The band gap, electron affinity and ionisation energy shown below for 12 films with (110) faces were calculated with HSE06@PBE, with every run done in GPAW. The crystal structures used here had been relaxed beforehand with PBEsol.

```
crystal      crystal structure                     film  band gap (eV)  electron affinity (eV)  ionisation energy (eV)
ZrSiO4(110)              F-43m                   11.7 Å          2.974                   3.841                     6.8
CdSe(110)          zinc blende                   10.8 Å          2.013                   4.193                     6.2
Ca3BN3(110)             P4/mmm                   12.5 Å          1.678                   1.726                     3.4
ZnSe2(110)                Pa-3                    8.8 Å          1.784                   3.943                     5.7
HgTe(110)                    –  12 Å, Te at the surface          0.984                   4.186                     5.2
NaCl(110)            rock salt                   11.9 Å          5.661                   1.636                     7.3
NaI(110)                     –  11 Å, Na at the surface          4.105                   2.097                     6.2
CsKS(110)         half-Heusler                   10.9 Å          2.644                   1.231                     3.9
CsBrF(110)              I4/mmm                    6.1 Å          4.001                   2.533                     6.5
GaP(110)           zinc blende                   11.6 Å          1.780                   3.970                     5.7
KInS2(110)               I-42d                    7.6 Å          3.168                   2.609                     5.8
RbKCl2(110)                  –   9 Å, Rb at the surface          5.606                   1.040                     6.6
```

Where the ionisation energy is higher, the band gap is usually larger too. Compare ZrSiO4(110) and NaI(110). The ionisation energy of ZrSiO4(110) (6.8 eV) is higher than that of NaI(110) (6.2 eV), but the band gap of ZrSiO4(110) (2.974 eV) is smaller than that of NaI(110) (4.105 eV).

The tendency fails for GaP(110) and CsKS(110) as well. Although GaP(110) is the one with the higher ionisation energy, at 5.7 eV versus 3.9 eV, its band gap of 1.780 eV is smaller than the 2.644 eV of CsKS(110). Of all the crystals in the table, NaCl(110) has the largest band gap (5.661 eV) and HgTe(110) has the smallest band gap (0.984 eV).